The density of states near the Fermi level and change in volume per atom shown for these 7 point defects in crystals that contain germanium are calculated values, obtained with rVV10 in the unnamed plane-wave code.

```
crystal	crystal structure	defect	DOS within 0.4 eV of the Fermi level (states/eV per atom)	change in volume (%)
Ge2Sb2Te5	P-3m1	Ru-doped, cell of 36 atoms	0.27	-2.2
GeSn6C5	P3m1	5.56% Ga	0.10	-1.6
Ge3Bi2Te6	Cm	In-doped, cell of 33 atoms	0.22	0.8
InGe2SbTe5	P3m1	Al-doped, cell of 36 atoms	0.33	-0.6
MnGe2Te4	R-3m	Bi-doped, cell of 28 atoms	0.42	3.7
Ge3Sb2Se6	R3m	16.7% Si	0.15	-1.4
AuGe2SbTe5	P3m1	Bi-doped, cell of 36 atoms	0.50	2.4
```

- In most rows, change in volume per atom and density of states near the Fermi level move together: a larger change in volume per atom usually comes with a higher density of states near the Fermi level.
- The rule does not hold for every pair. Ge3Sb2Se6 with 16.7% Si has a larger change in volume per atom than Ru-doped Ge2Sb2Te5 (−1.4 % against −2.2 %), yet a lower density of states near the Fermi level (0.15 states/eV per atom against 0.27 states/eV per atom).
- Across the table, densities of states near the Fermi level run from 0.10 states/eV per atom for GeSn6C5 with 5.56% Ga to 0.50 states/eV per atom for Bi-doped AuGe2SbTe5.